**A table of Fermi velocity, maximum atomic spin moment and degree of spin polarisation near the Fermi level for crystals with the rock-salt structure**

The Fermi velocity, maximum atomic spin moment and degree of spin polarisation near the Fermi level of 11 crystals with the rock-salt structure fill the table below. None of these numbers is measured. FLEUR computes them all with WC. The atomic positions and cell shapes are relaxed beforehand with PBEsol.

<table>
<tr><th>crystal</th><th>mean Fermi velocity (×10⁵ m/s)</th><th>max. spin moment of an atom (μB)</th><th>degree of spin polarisation (%)</th></tr>
<tr><td>CrC</td><td>2.81</td><td>0.653</td><td>37.1</td></tr>
<tr><td>PrAs</td><td>0.35</td><td>1.914</td><td>98.3</td></tr>
<tr><td>FeTe</td><td>2.15</td><td>2.533</td><td>76.8</td></tr>
<tr><td>ErAs</td><td>0.40</td><td>2.630</td><td>95.8</td></tr>
<tr><td>FeO</td><td>3.12</td><td>3.589</td><td>90.7</td></tr>
<tr><td>HoBi</td><td>0.34</td><td>3.626</td><td>96.0</td></tr>
<tr><td>MnO</td><td>4.38</td><td>4.032</td><td>30.1</td></tr>
<tr><td>SmS</td><td>0.54</td><td>5.628</td><td>95.6</td></tr>
<tr><td>EuO</td><td>0.99</td><td>6.681</td><td>90.7</td></tr>
<tr><td>EuSe</td><td>0.77</td><td>6.720</td><td>93.7</td></tr>
<tr><td>GdS</td><td>4.62</td><td>6.805</td><td>50.7</td></tr>
</table>

Between HoBi, at 0.34 ×10⁵ m/s, and GdS, at 4.62 ×10⁵ m/s, lie the Fermi velocities of all the other crystals. Sort the crystals by degree of spin polarisation near the Fermi level, and their Fermi velocities mostly run the other way. Compare FeO with FeTe. The degree of spin polarisation near the Fermi level is higher for FeO, 90.7 % against 76.8 %, and still the Fermi velocity of FeO is higher: 3.12 ×10⁵ m/s against 2.15 ×10⁵ m/s.